Each of the 8 crystals that contain carbon in the table was calculated with PBEsol in SIESTA, and the table gives the resulting maximum zone-centre phonon frequency without LO shift and effective hole mass.

```
crystal    structure  max. phonon at Γ, no LO shift (cm⁻¹)  hole mass (mₑ)
Ga2CS           P3m1                                625.74           0.337
TiSiC2           R3m                                750.38           1.363
TiSiC2        P6_3mc                                796.06           0.529
SiC      zinc blende                                802.99           0.488
Al4C3           R-3m                                860.13           0.737
Si3CO8          Cmmm                                959.06           1.345
CaC2          I4/mmm                               1848.00           2.295
NaCNO            R3m                               2237.78           2.333
```

On the whole, maximum zone-centre phonon frequency without LO shift and effective hole mass rise together in this table: where the maximum zone-centre phonon frequency without LO shift is higher, the effective hole mass is mostly larger too. The comparison of SiC with TiSiC2 (R3m) runs against the tendency: the maximum zone-centre phonon frequency without LO shift of SiC is higher (802.99 cm⁻¹ against 750.38 cm⁻¹), whereas its effective hole mass is smaller (0.488 mₑ against 1.363 mₑ).